# Computed volume per atom and minimum direct gap of crystals of two elements

For 10 crystals of two elements, volume per atom and minimum direct gap were computed with revPBE, using VASP 6.6.1, and are collected below.

```
crystal,structure,volume per atom (Å³),minimum direct gap (eV)
HfO2,Pca2_1,11.4,4.60
Y2O3,P-3m1,14.0,4.38
SiC,wurtzite,10.6,3.95
HfO2,fluorite,11.0,3.84
GaP,wurtzite,21.2,1.31
Si2Ge,P3m1,21.8,1.09
SnC,P6_3mc,16.7,0.63
SiGe,wurtzite,22.4,0.37
SiGe,R-3m,22.5,0.36
SiGe,P3m1,22.4,0.20
```

Sorting by minimum direct gap roughly reverses the order by volume per atom, with a larger minimum direct gap usually meaning a smaller volume per atom. Not every pair follows the tendency. The minimum direct gap of HfO2 (Pca2_1) is larger than that of SiC (4.60 eV versus 3.95 eV), while its volume per atom of 11.4 Å³ is larger than the 10.6 Å³ of SiC.